The 18 crystals that contain manganese in the table were treated with r2SCAN in VASP 6.6.1, and their net spin moments per atom are given as calculated. Before these calculations, the geometries were relaxed with PBE+U. Unlike the other columns, the mean atomic mass comes from the formula, not from the calculations.

| crystal | structure | net moment per atom (μB) | mean atomic mass (u) |
|---|---|---|---|
| MnCr2Al3O9 | P2_1 | 0.267 | 25.6 |
| VMnOF5 | P3_1 | 0.625 | 27.1 |
| LiMnGeO4 | P2_1/m | 0.000 | 28.4 |
| CaMn2As2O10 | Fddd | 0.400 | 30.7 |
| ScMn2O4 | Imma | 0.000 | 31.3 |
| MnCo2O5 | C2/c | 0.000 | 31.6 |
| Mn7CoO12 | R-3 | 1.465 | 31.8 |
| MnFe2Cu6F18 | P321 | 0.405 | 33.0 |
| RbVMn4O7 | Cmc2_1 | 0.000 | 36.0 |
| YNbMnO6 | P312 | 0.333 | 37.0 |
| NaTaMnO5 | C2/c | 0.375 | 42.4 |
| MnAgAsO4 | P-1 | 0.000 | 43.1 |
| Ba2NaMn3O6 | Fmmm | 0.833 | 46.5 |
| CsMnPdF5 | Imma | 0.000 | 48.7 |
| MnFe3Sb8O16 | C222 | 0.036 | 51.9 |
| MnAu2F8 | P2_1/c | 0.000 | 54.6 |
| Sr3MnIr2O9 | P6_3mc | 0.001 | 56.4 |
| CsBaMnO3 | Cmce | 0.667 | 62.2 |

The mean atomic mass is 31.6 u for MnCo2O5 and 31.8 u for Mn7CoO12, nearly equal, whereas the net spin moment per atom is clearly different at 0.000 μB and 1.465 μB respectively. Across the table, the net spin moment per atom varies without evident dependence on the mean atomic mass.